Each row of the table corresponds to one of 7 crystals of space group P3m1 that contain oxygen and gives its mean nearest-neighbour distance, Young's modulus and elastic constant C12. The values were calculated with MACE-MPA-0 using MACE. Calculations of this kind do not show whether all of these crystals can actually be made, and some of them exist only on paper.

| crystal | mean nearest-neighbour distance (Å) | Young's modulus (GPa) | C12 (GPa) |
|---|---|---|---|
| MgBe3O4 | 1.6712 | 201.1 | 95.16 |
| Mg4GeSnO8 | 1.9277 | 102.1 | 79.47 |
| MgZn3O4 | 1.9983 | 113.1 | 109.40 |
| Mg3MnZn2O6 | 2.0034 | 106.7 | 104.85 |
| MgCd2CuO4 | 2.0436 | 58.3 | 78.60 |
| ZnCd2CuO4 | 2.0676 | 56.9 | 87.57 |
| ScAgSO | 2.2482 | 43.5 | 69.19 |

The mean nearest-neighbour distance is largest for ScAgSO, with 2.2482 Å, and smallest for MgBe3O4, with 1.6712 Å. Across the table, crystals with a larger mean nearest-neighbour distance tend to have a lower Young's modulus, although the trend is not strict. One departure from this trend is MgZn3O4: its mean nearest-neighbour distance of 1.9983 Å is larger than that of Mg4GeSnO8 (1.9277 Å), yet its Young's modulus, 113.1 GPa, is higher than the 102.1 GPa of Mg4GeSnO8.